Computed outward shift of the neighbours and maximum shift of a host atom of selected point defects in crystals that contain strontium

I calculated the outward shift of the neighbours and maximum shift of a host atom for 13 point defects in crystals that contain strontium with PET-OMat-S+D3(BJ), using UPET 0.3.1, and list the results below.

| crystal | crystal structure | defect | mean outward shift of neighbours (Å) | max. shift of a host atom (Å) |
|---|---|---|---|---|
| Sr2Li2TeC | Pmn2_1 | Li vacancy (11-fold site), cell of 23 atoms | 0.202 | 0.21 |
| SrO | rock salt | Sr vacancy, cell of 31 atoms | 0.178 | 0.18 |
| Sr3AsBr3 | Pm-3m | Br-on-As antisite, cell of 28 atoms | 0.144 | 0.14 |
| BaSrTi2O6 | P4mm | O vacancy (site 3 of 4), cell of 29 atoms | 0.119 | 0.20 |
| SrF2 | I4/mmm | Sr vacancy, −2.25% biaxial strain in the (001) plane, cell of 23 atoms | 0.107 | 0.11 |
| Sr3Te2Se | P-6m2 | Sr vacancy (next to 3 Se and 3 Te), cell of 23 atoms | 0.087 | 0.50 |
| SrLiTiH6 | F-43m | Li vacancy, cell of 35 atoms | 0.043 | 0.16 |
| CsSrCl3 | Cmcm | Cl vacancy (5-fold site), cell of 29 atoms | 0.035 | 0.15 |
| Sr2MgWO6 | I4/m | W-on-Mg antisite, cell of 40 atoms | 0.035 | 0.12 |
| Sr2FeH6 | Fm-3m | H vacancy, cell of 35 atoms | 0.021 | 0.06 |
| Sr2MgB2S6 | C2/m | S vacancy (3-fold site), cell of 32 atoms | 0.014 | 0.59 |
| Sr4CaCl10 | Immm | Ca-on-Sr antisite (site 2 of 2), cell of 30 atoms | -0.069 | 0.07 |
| Sr3GaP3 | Cmce | Sr vacancy (7-fold site), cell of 27 atoms | -0.101 | 0.98 |

Of all entries, the Sr vacancy in Sr3GaP3 shows the largest maximum shift of a host atom (0.98 Å) and the H vacancy in Sr2FeH6 the smallest (0.06 Å). In this set, knowing the maximum shift of a host atom of a crystal tells little about its outward shift of the neighbours.